Change in volume per atom and distance to the site's neighbours of point defects in crystals that contain silicon

The change in volume per atom and distance to the site's neighbours shown here for 14 point defects in crystals that contain silicon were not measured but calculated, with PET-OMat-S as implemented in UPET.

```
crystal      crystal structure                      defect  change in volume (%)  mean distance to neighbours (Å)
SiGe2Sn                    R3m  In-doped, cell of 28 atoms                  −0.2                            2.612
SrPtSi                   P2_13  La-doped, cell of 24 atoms                  −0.7                            3.657
SiGe               zinc blende  Al-doped, cell of 32 atoms                   0.7                            2.471
Mg2HfSiAs4                 I-4  In-doped, cell of 32 atoms                   2.1                            2.650
HfTi3Si2Ge2                 Pm                    8.33% Ta                   0.1                            2.740
Si6Ge5Sn                  P3m1                    5.56% Ga                   0.5                            2.464
Si4GeC3                  P-43m                     12.5% P                  −0.7                            2.009
Mg2SiSnN4                  I-4  Al-doped, cell of 32 atoms                  −1.9                            1.912
PtSi                      Pnma  Au-doped, cell of 32 atoms                   0.9                            2.738
Co3PdSi3Ge                  R3                    8.33% Al                   2.7                            2.693
NbPt2Si3                Pmc2_1  As-doped, cell of 24 atoms                   0.9                            2.691
ScNiSi                    Pnma                      25% Hf                  −0.5                            2.978
HfNiSi2                 Pmn2_1                      25% Pd                   2.7                            2.556
Zn2SiO4                  I-42d  Sn-doped, cell of 28 atoms                   4.4                            1.975
```

- The change in volume per atom was largest for Sn-doped Zn2SiO4, at 4.4 %, and smallest for Al-doped Mg2SiSnN4, at −1.9 %.
- Ordering the crystals by change in volume per atom did not bring their distance to the site's neighbours into any evident pattern.
- Averaged over the 3 crystals that contain tin, the change in volume per atom was −0.5 %, compared with 1.1 % for the remaining crystals.